We have now calculated the formation energy, volume per atom, density and band gap for 6 crystals of space group P-3m1 that contain carbon, using r2SCAN+rVV10 in VASP, and the results are collected in the table.

\begin{tabular}{lrrrr}
\hline
crystal & formation energy (eV/atom) & volume per atom (Å³) & density (g/cm³) & band gap (eV) \\
\hline
Cs2PtC2 & -0.199 & 28.627 & 5.6 & 1.308 \\
SiGeC & 0.145 & 14.767 & 4.2 & 0.000 \\
GeSnC & 0.566 & 18.248 & 6.2 & 0.000 \\
K2PtC2 & -0.180 & 23.287 & 4.2 & 1.017 \\
Ge3C & 0.547 & 17.497 & 5.5 & 0.000 \\
Rb2PtC2 & -0.168 & 25.746 & 5.0 & 1.183 \\
\hline
\end{tabular}

Where the band gap is larger, the volume per atom is usually larger too.